### Crystals of space group P4_2/mnm: mean nearest-neighbour distance and density

Here we collect the mean nearest-neighbour distance and density of 10 crystals of space group P4_2/mnm. Every value was calculated with vdW-DF-cx, using SIESTA.

| crystal | mean nearest-neighbour distance (Å) | density (g/cm³) |
|---|---|---|
| HfO2 | 2.084 | 9.29 |
| GeO2 | 1.910 | 5.93 |
| SiO2 | 1.781 | 4.17 |
| Ga3Fe | 2.370 | 6.95 |
| CrO2 | 1.886 | 4.96 |
| TiO2 | 1.950 | 4.25 |
| ZnO | 1.954 | 5.35 |
| N | 1.135 | 1.10 |
| Ga3Os | 2.469 | 9.16 |
| Ga3Ru | 2.461 | 7.24 |

A larger mean nearest-neighbour distance mostly goes with a higher density here, although the trend is not strict. Ga3Ru goes against this: its mean nearest-neighbour distance is larger than that of HfO2 (2.461 Å against 2.084 Å), yet its density is lower (7.24 g/cm³ against 9.29 g/cm³). Looking down the density column, the largest value belongs to HfO2 (9.29 g/cm³) and the smallest to N (1.10 g/cm³).